The table lists the Young's modulus, longitudinal speed of sound and Poisson's ratio of 9 crystals of space group R3m that contain phosphorus, calculated with MACE-MPA-0 in MACE.

| crystal | Young's modulus (GPa) | longitudinal speed of sound (km/s) | Poisson's ratio |
|---|---|---|---|
| In4BiSbP2 | 38.3 | 3.40 | 0.359 |
| In3B2As3P2 | 62.4 | 4.51 | 0.350 |
| Rb4ZnAsP | 14.4 | 2.67 | 0.331 |
| Al6InSb5P2 | 64.1 | 4.72 | 0.316 |
| Al5As2P3 | 104.6 | 7.09 | 0.309 |
| CsScPBr | 39.5 | 3.66 | 0.293 |
| Ga3In2P5 | 91.0 | 5.30 | 0.291 |
| KTiPI | 45.8 | 4.03 | 0.290 |
| Ga4InP5 | 99.6 | 5.56 | 0.282 |

Young's modulus and longitudinal speed of sound put the crystals in the same order throughout. In the table, Rb4ZnAsP has the lowest Young's modulus, 14.4 GPa, and Al5As2P3 the highest, 104.6 GPa.